Data set: ionisation energy, minimum direct gap, mean nearest-neighbour distance and surface energy of films that contain indium

Included here are 8 films that contain indium, each with its ionisation energy, minimum direct gap, mean nearest-neighbour distance and surface energy. The calculations were carried out in GPAW at the r2SCAN level.

| crystal | crystal structure | film | ionisation energy (eV) | minimum direct gap (eV) | mean nearest-neighbour distance (Å) | surface energy (J/m²) |
|---|---|---|---|---|---|---|
| In2AsN(100) | Pmn2_1 | 7.8 Å | 5.3 | 1.043 | 2.2263 | 0.422 |
| InCuSeS(010) | Cc | 11.9 Å | 5.1 | 0.777 | 2.3550 | 0.451 |
| In2AsP(11-20) | R3m | 4.2 Å | 5.5 | 2.052 | 2.5202 | 0.520 |
| Ga2InAs3(010) | Cmc2_1 | 7.1 Å | 5.2 | 1.405 | 2.4472 | 0.558 |
| AlIn2As2P(010) | Imm2 | 18.7 Å | 5.2 | 1.320 | 2.4883 | 0.616 |
| AlIn2As3(100) | I-4m2 | 8.4 Å | 5.2 | 1.433 | 2.5364 | 0.649 |
| InP(11-20) | wurtzite | 6.2 Å | 5.7 | 1.824 | 2.5253 | 0.697 |
| InN(10-10) | wurtzite | 9.2 Å | 5.2 | 0.459 | 2.0938 | 1.429 |

As a rule, though not without exception, a larger mean nearest-neighbour distance is accompanied by a larger minimum direct gap in this set. One counter-example is AlIn2As3(100), whose mean nearest-neighbour distance of 2.5364 Å is larger than the 2.5202 Å of In2AsP(11-20). Even so, its minimum direct gap is smaller, at 1.433 eV compared with 2.052 eV. Of the crystals listed, InN(10-10) has the smallest minimum direct gap (0.459 eV) and In2AsP(11-20) the largest (2.052 eV). The 3 crystals that contain phosphorus have a mean minimum direct gap of 1.732 eV. For the remaining entries the mean is 1.023 eV.